### Table of crystals that contain cadmium with computed formation energies

Here we have 11 crystals that contain cadmium. Their formation energies were computed with AM05, using SIESTA. The mean atomic mass in the table is not a calculated result: it follows directly from the chemical formula.

```
crystal              formation energy (eV/atom)  mean atomic mass (u)
CdHgTeSe (R3m)                            -0.33                 129.9
ZnCd3Te3Se (R3m)                          -0.33                 108.0
CaCd2Sb2 (P-3m1)                          -0.43                 101.7
ZnCd2HgSe2S2 (P3m1)                       -0.50                  89.1
CdCu3O4 (P3m1)                            -0.53                  45.9
ZnCd4TeS4 (I-4m2)                         -0.54                  77.1
ZnCdSe2 (R3m)                             -0.56                  83.9
MgCd4HgSeS5 (Cm)                          -0.67                  76.2
Ga2CdO4 (I-4)                             -1.57                  45.1
Mg4ZnCdO6 (P-3m1)                         -2.22                  30.9
La2CdSiO6 (R-3)                           -2.77                  51.4
```

The 4 crystals that contain oxygen have a mean formation energy of -1.77 eV/atom, and the others one of -0.48 eV/atom. On the whole, the mean atomic mass follows the formation energy: a crystal with a higher formation energy usually has a higher mean atomic mass. The tendency does not hold for CdCu3O4 compared with ZnCdSe2. Although the formation energy of CdCu3O4 is higher, at -0.53 eV/atom against -0.56 eV/atom, its mean atomic mass of 45.9 u is lower than the 83.9 u of ZnCdSe2. La2CdSiO6 and Ga2CdO4 form one more exception. Although Ga2CdO4 has the higher formation energy (-1.57 eV/atom, compared with -2.77 eV/atom for La2CdSiO6), the mean atomic mass of Ga2CdO4 is lower, at 45.1 u against 51.4 u.